Crystals that contain aluminium: calculated Debye temperature and bulk modulus

We calculated Debye temperature and bulk modulus for 14 crystals that contain aluminium. The method was SevenNet-l3i5, and the program was SevenNet. The formula of each crystal fixes its mean atomic mass. The calculations play no part in it.

| crystal | structure | mean atomic mass (u) | elastic Debye temperature (K) | bulk modulus (GPa) |
|---|---|---|---|---|
| AlInTe2 | R-3m | 99.25 | 169 | 32 |
| Sr4Al3GaGe4 | P-6m2 | 65.97 | 260 | 43 |
| AlCuAgPt | Pmmm | 98.37 | 260 | 153 |
| AlCu2Pt | Cmmm | 87.29 | 288 | 152 |
| AlGaIn2S6 | R3 | 51.87 | 298 | 81 |
| Al3Te2S | P-3m1 | 61.37 | 300 | 56 |
| KZr2AlO6 | Amm2 | 34.45 | 352 | 64 |
| AlRu2Mo | Heusler | 81.27 | 360 | 253 |
| Al2Ga2AsP3 | Fmm2 | 45.16 | 392 | 77 |
| AlInO3 | C2/m | 37.96 | 498 | 139 |
| NbAlO4 | P2/c | 30.65 | 570 | 195 |
| Y6ScAlN8 | C2/m | 44.84 | 575 | 163 |
| Sc6AlN7 | C2/m | 28.20 | 842 | 204 |
| ScAlN2 | P4/mmm | 24.99 | 891 | 218 |

Of all entries, ScAlN2 has the highest Debye temperature (891 K). AlInTe2 has the lowest (169 K). As a tendency, a higher Debye temperature goes with a lower mean atomic mass. One exception involves AlRu2Mo and AlGaIn2S6. Of the two, AlRu2Mo has the higher Debye temperature, 360 K to 298 K. Its mean atomic mass, at 81.27 u, is higher than the 51.87 u of AlGaIn2S6. The 3 crystals that contain nitrogen have a mean Debye temperature of 769 K. The others average 341 K.